### Computed maximum atomic spin moment and Fermi velocity for a set of crystals with the Heusler structure

We calculated the maximum atomic spin moment and Fermi velocity of 11 crystals with the Heusler structure with LDA, using Quantum ESPRESSO 7.5, and the results are collected in the following table. The crystal structures had previously been relaxed with PBEsol.

```
crystal  max. spin moment of an atom (μB)  mean Fermi velocity (×10⁵ m/s)
MnAlCo2                              2.52                             1.5
MnAlCd2                              3.41                             4.0
MnPd2Sb                              3.86                             5.2
MnBe2Co                              2.33                             4.5
GaFe2Au                              2.23                             3.0
MnPd2Ge                              3.67                             5.3
MnPt2Sb                              3.78                             5.5
MnCoSn2                              2.29                             2.1
FeNi2Sb                              2.70                             2.4
MnAlPt2                              3.60                             6.0
CrBe2Co                              1.73                             3.1
```

The data suggest that the Fermi velocity is generally higher in crystals whose maximum atomic spin moment is larger. An exception is MnAlCo2: its maximum atomic spin moment (2.52 μB) is larger than that of CrBe2Co (1.73 μB), yet its Fermi velocity (1.5 ×10⁵ m/s) is lower than that of CrBe2Co (3.1 ×10⁵ m/s). The largest maximum atomic spin moment in the table is that of MnPd2Sb, at 3.86 μB, whereas CrBe2Co, at 1.73 μB, has the smallest. The mean maximum atomic spin moment is 2.22 μB for the 4 crystals that contain cobalt and 3.32 μB for the rest of the set.